## Density of states near the Fermi level and change in volume per atom across a set of point defects in crystals that contain boron

Using LDA in Quantum ESPRESSO, density of states near the Fermi level and change in volume per atom were calculated for 9 point defects in crystals that contain boron, and the table gives the results.

| crystal | crystal structure | defect | DOS within 0.4 eV of the Fermi level (states/eV per atom) | change in volume (%) |
|---|---|---|---|---|
| YB4 | P4/mbm | F-doped, cell of 40 atoms | 0.145 | 1.9 |
| Fe2B | I4/mcm | 25% Ga | 0.924 | 11.2 |
| ScRh3B | Pm-3m | 25% C | 0.479 | −0.5 |
| TiB2 | P6/mmm | 12.5% Nb | 0.169 | 1.2 |
| YB6 | Pm-3m | 16.7% C | 0.232 | −3.2 |
| Ni2B | I4/mcm | 25% S | 0.454 | 6.8 |
| MoB2 | P6_3/mmc | 12.5% C | 0.376 | −1.3 |
| LaNiBN | P4/nmm | Zn-doped, cell of 32 atoms | 0.407 | 1.1 |
| WMoB4 | R3m | N-doped, cell of 24 atoms | 0.307 | −0.3 |

Here, knowing the density of states near the Fermi level of a crystal says little about its change in volume per atom.